Using UPET with PET-OMat-S, we calculated the substitution energy and distance to the site's neighbours of 9 bismuth-doped crystals. The results are tabulated here.

```
crystal   crystal structure                             defect  substitution energy (eV)  mean distance to neighbours (Å)
Si3N4                  P31c         Bi-doped, cell of 28 atoms                      7.85                             2.14
Sb2TeSe2                  –  Bi-doped, sheet, cell of 35 atoms                      1.28                             3.14
ZrO2                 rutile         Bi-doped, cell of 24 atoms                      7.77                             2.25
LiNbO3                  R3c         Bi-doped, cell of 40 atoms                      6.57                             2.14
TiSiC2                 P3m1         Bi-doped, cell of 48 atoms                      3.06                             2.26
Cu2GeS3                Imm2         Bi-doped, cell of 30 atoms                      0.56                             2.68
MgCdTe2               P-4m2         Bi-doped, cell of 32 atoms                      2.44                             3.07
ZrHfN2                P-3m1         Bi-doped, cell of 32 atoms                      6.46                             2.45
WMoTe4                    –  Bi-doped, sheet, cell of 36 atoms                      2.41                             3.21
```

Crystals with a larger distance to the site's neighbours tend to have a lower substitution energy. For Bi-doped WMoTe4 and Bi-doped Cu2GeS3, the trend is reversed: 3.21 Å against 2.68 Å in distance to the site's neighbours, but 2.41 eV against 0.56 eV in substitution energy, so the substitution energy of Bi-doped WMoTe4 is higher. The 3 crystals that contain tellurium have a mean substitution energy of 2.04 eV, the others 5.38 eV. With 7.85 eV, the substitution energy of Bi-doped Si3N4 is the highest in the set. At the other end, Bi-doped Cu2GeS3 has 0.56 eV.